# The formation energy and volume per atom of crystals that contain fluorine

The formation energy and volume per atom of 7 crystals that contain fluorine were calculated with PET-MAD-S 1.6 by means of UPET 0.3.1. The values are reported in the table below. Unlike the other quantities, the mean atomic mass follows from the formula and is not a calculated result.

```
crystal           structure  formation energy (eV/atom)  volume per atom (Å³)  mean atomic mass (u)
Mg4ClF7                  Pm                     -3.5085                 13.71                 22.14
K2Na3F5              I4/mmm                     -2.9064                 15.23                 24.22
Na2YAuF6              Fm-3m                     -2.7166                 19.00                 44.58
Lu2Y2N3F3                Pm                     -2.7916                 14.43                 62.68
HfPb3F10               Pmmm                     -3.0598                 13.95                 70.72
CsHgF3     cubic perovskite                     -2.2258                 19.29                 78.10
SnPbBr2F2              P4mm                     -1.7995                 22.04                 87.29
```

The formation energy and the volume per atom are broadly related in the same sense, a higher formation energy usually going with a larger volume per atom. An exception is provided by Lu2Y2N3F3 and K2Na3F5. The formation energy is higher for Lu2Y2N3F3, at -2.7916 eV/atom compared with -2.9064 eV/atom, yet the volume per atom of Lu2Y2N3F3 is smaller, at 14.43 Å³ compared with 15.23 Å³. At one end of the range lies SnPbBr2F2, with a volume per atom of 22.04 Å³, and at the other end lies Mg4ClF7, with a volume per atom of 13.71 Å³.